# Crystals of two elements: elastic constant C33, electron mean free path at 300 K and electron–phonon coupling constant

The values below are calculated, not measured. They give the elastic constant C33, electron mean free path at 300 K and electron–phonon coupling constant of 12 crystals of two elements, from PBEsol runs in the unnamed code.

```
crystal           C33 (GPa)  electron mean free path at 300 K (nm)  electron–phonon coupling λ
Nb3W5 (R32)             325                                    3.0                         0.6
In2Co (I4/mcm)           76                                   10.7                         0.3
NiSb (NiAs type)        203                                   12.0                         0.3
TaNb7 (I4/mmm)          271                                    2.5                         1.3
Cu2Mo (P6/mmm)          454                                    4.3                         0.6
Nb7V (I4/mmm)           266                                    2.0                         1.4
MoSi2 (I4/mmm)          525                                   37.9                         0.1
YB2 (P6/mmm)            350                                   10.0                         0.4
Ta3Nb2 (I4/mmm)         283                                    3.0                         1.1
Al4Pt (I4/mmm)          209                                   13.1                         0.4
NiTe (NiAs type)        177                                    6.1                         0.5
MgCu2 (P6/mmm)          123                                   13.9                         0.4
```

For these crystals, the elastic constant C33 and the electron mean free path at 300 K do not seem to be related. The elastic constant C33 ranges from 76 GPa for In2Co to 525 GPa for MoSi2.